12 crystals that contain scandium with their density, band gap and density of states near the Fermi level, calculated with r2SCAN in VASP.

| crystal | density (g/cm³) | band gap (eV) | DOS within 0.2 eV of the Fermi level (states/eV per atom) |
|---|---|---|---|
| YScGa2N4 (Cmmm) | 5.9 | 0.0 | 0.1 |
| Sc3ZrN4 (Pm-3m) | 5.1 | 0.0 | 0.1 |
| KScPb2Se6 (Amm2) | 4.8 | 0.0 | 0.2 |
| ScTiN2 (P4/mmm) | 4.8 | 0.0 | 0.3 |
| ScZn2Ge2 (I4/mmm) | 6.1 | 0.0 | 0.3 |
| ScSn3N4 (Pm-3m) | 7.0 | 0.0 | 0.3 |
| ScNbSi (Fmmm) | 5.2 | 0.0 | 0.5 |
| ScCd3 (P6_3/mmc) | 7.5 | 0.0 | 0.6 |
| MgScTaAs (Pmmn) | 6.5 | 0.0 | 0.6 |
| ScAu (CsCl type) | 10.3 | 0.0 | 0.6 |
| ScHf2Nb (Pmm2) | 9.5 | 0.0 | 0.8 |
| Sc2Ir (I4/mcm) | 7.7 | 0.0 | 1.1 |

On the whole, the higher the density of states near the Fermi level, the higher the density. For ScTiN2 the density of states near the Fermi level is higher than for YScGa2N4 (0.3 states/eV per atom, 0.1 states/eV per atom), but the density is lower (4.8 g/cm³, 5.9 g/cm³). The calculations leave open whether every crystal here can be made. Some are known only on paper.